This table gives the elastic constant C11, elastic constant C13 and Young's modulus for 8 crystals that contain sodium. The values come from calculations with SevenNet-l3i5, done in SevenNet.

| crystal | structure | C11 (GPa) | C13 (GPa) | Young's modulus (GPa) |
|---|---|---|---|---|
| Na2NbZnO4 | P-6m2 | 134.9 | 32.63 | 43 |
| NaAlS2 | P3m1 | 53.7 | 17.18 | 30 |
| NaLiTi4O6 | P-3m1 | 180.2 | 104.68 | 113 |
| KNa2AsO4 | I-42m | 90.4 | 32.69 | 49 |
| Na2OsSe4 | P-62m | 43.5 | 21.33 | 25 |
| NaAu2N | P4/mmm | 234.4 | 8.49 | 51 |
| NaLi4F5 | I4/mmm | 103.9 | 32.33 | 88 |
| Na2TaNbO6 | P4/m | 203.2 | 57.70 | 233 |

At the top of the range in Young's modulus stands Na2TaNbO6, with 233 GPa. At the bottom stands Na2OsSe4, with 25 GPa. Crystals with a higher Young's modulus mostly have a higher elastic constant C11 as well. There are exceptions. Compare NaLiTi4O6 with NaAu2N. The Young's modulus is higher for NaLiTi4O6 (113 GPa) than for NaAu2N (51 GPa). Still, the elastic constant C11 of NaLiTi4O6 is lower, at 180.2 GPa against 234.4 GPa. The mean Young's modulus is 110 GPa for the 4 crystals that contain oxygen. It is 48 GPa for the remaining crystals.